Results of a calculation of band gap and ionisation energy for films with (110) faces

The following table gives calculated values of band gap and ionisation energy for 12 films with (110) faces. The calculations were carried out in GPAW at the PBE0@PBE level. The crystal structures were taken from an earlier relaxation with PBE.

```
crystal,crystal structure,film,band gap (eV),ionisation energy (eV)
HfSiO4(110),I4_1/amd,9.4 Å,6.9,9.555
ZrSiO4(110),I4_1/amd,7.1 Å,6.9,9.438
NbBO4(110),I4_1/amd,4.4 Å,5.2,9.431
CsKSnCl6(110),F-43m,7.4 Å,4.9,8.600
K3Ag2Cl5(110),–,"11 Å, Ag at the surface",4.5,8.458
SnS2(110),I-42d,6.5 Å,3.4,7.741
LiPS3(110),C2/m,16.9 Å,3.8,7.516
MgO(110),rock salt,7.5 Å,4.2,6.359
TlI(110),rock salt,12.6 Å,3.5,6.189
KI(110),CsCl type,15.4 Å,4.7,6.117
SrS(110),rock salt,12.9 Å,3.9,5.240
C(110),diamond,"16.4 Å, H-capped",3.3,3.871
```

Crystals with a larger band gap tend to have a higher ionisation energy as well, although the trend is not strict. One pair that departs from this trend is KI(110) and SnS2(110). Although the band gap of KI(110) is larger (4.7 eV compared with 3.4 eV), its ionisation energy of 6.117 eV is lower than the 7.741 eV found for SnS2(110). The mean band gap amounts to 5.8 eV among the 4 crystals that contain oxygen and to 4.0 eV among the remaining ones.